Calculated values of mean nearest-neighbour distance and density for crystals of four elements

Using LDA in CP2K 2026.2, we calculated the mean nearest-neighbour distance and density of 10 crystals of four elements, which the table below summarizes. The column of mean atomic mass is determined by the formula, not by the calculations. Densities calculated with LDA are usually slightly too high, because its volumes are slightly smaller than measured.

\begin{tabular}{lrrr}
\hline
crystal & mean nearest-neighbour distance (Å) & mean atomic mass (u) & density (g/cm³) \\
\hline
Si3GeSnC3 (Pmm2) & 1.9593 & 39.0 & 4.8 \\
Ga2In4As5P (P3m1) & 2.5080 & 83.7 & 5.5 \\
GeSnBi4Te8 (C2/m) & 3.0274 & 146.3 & 7.7 \\
Al3B3SbN5 (Cm) & 1.6348 & 25.4 & 2.9 \\
LaYSc2O6 (I-42m) & 2.0989 & 41.4 & 5.6 \\
SiGe4SnN8 (C2/m) & 1.9068 & 39.2 & 6.6 \\
CdHg4Te4S (Cm) & 2.6862 & 145.7 & 7.6 \\
GaInSbAs (Pm) & 2.5498 & 95.3 & 5.7 \\
AlIn3AsN3 (Pm) & 2.0772 & 61.0 & 6.2 \\
K2InAgBr6 (Fm-3m) & 2.8845 & 78.0 & 4.2 \\
\hline
\end{tabular}

The mean nearest-neighbour distance spans from 1.6348 Å for Al3B3SbN5 to 3.0274 Å for GeSnBi4Te8. A larger mean nearest-neighbour distance is, in most cases, accompanied by a higher mean atomic mass. Compared with GaInSbAs, K2InAgBr6 has a larger mean nearest-neighbour distance (2.8845 Å against 2.5498 Å) but a lower mean atomic mass (78.0 u against 95.3 u), contrary to the trend.